This table gives band gap, formation energy and lattice parameter a for 6 crystals with the half-Heusler structure that contain nitrogen. Calculations done in VASP at the r2SCAN level. Mean atomic mass was taken from the chemical formula. No calculation involved.

| crystal | band gap (eV) | mean atomic mass (u) | formation energy (eV/atom) | a (Å) |
|---|---|---|---|---|
| ZnCuN | 0.0 | 48 | 0.43 | 5.08 |
| ZnAgN | 0.0 | 62 | 0.72 | 5.44 |
| NaZnN | 0.0 | 34 | 0.11 | 5.27 |
| TiNF | 1.9 | 27 | -2.13 | 4.90 |
| ZrNF | 3.7 | 41 | -2.66 | 5.18 |
| HfNF | 4.4 | 70 | -2.71 | 5.12 |

One element changes down a group: TiNF 1.9 eV, ZrNF 3.7 eV, HfNF 4.4 eV. Band gap rises at each step. As formation energy goes up, band gap mostly goes down. A few rows do not fit. Mean band gap for the 3 crystals that contain zinc: 0.0 eV. For the rest: 3.3 eV.